Calculated maximum zone-centre phonon frequency without LO shift and mean nearest-neighbour distance of crystals that contain aluminium

We calculate the maximum zone-centre phonon frequency without LO shift and mean nearest-neighbour distance of 11 crystals that contain aluminium with EAM in LAMMPS 22 Jul 2025, and the table below gives the results.

```
crystal            max. phonon at Γ, no LO shift (cm⁻¹)  mean nearest-neighbour distance (Å)
TaAl2W (P3m1)                                     243.6                                2.872
TaAlW (P-6m2)                                     254.6                                2.661
AlCuAg2 (P3m1)                                    260.5                                2.740
Al5Ag3 (Amm2)                                     270.7                                2.856
AlCu3Ag (R3m)                                     272.6                                2.655
Ti2Al2Cu (R3m)                                    276.9                                2.775
Al2CoPt2 (Imm2)                                   302.6                                2.656
Ti2Al5Pt (P2)                                     326.2                                2.817
ZrAlAg (Imma)                                     374.5                                2.823
Al2Co3Ni2Cu3 (Pm)                                 392.6                                2.514
TiAl (P4/mmm)                                     411.2                                2.827
```

The maximum zone-centre phonon frequency without LO shift is highest for TiAl, at 411.2 cm⁻¹, and lowest for TaAl2W, at 243.6 cm⁻¹. Sorting by maximum zone-centre phonon frequency without LO shift leaves the mean nearest-neighbour distance without a clear pattern.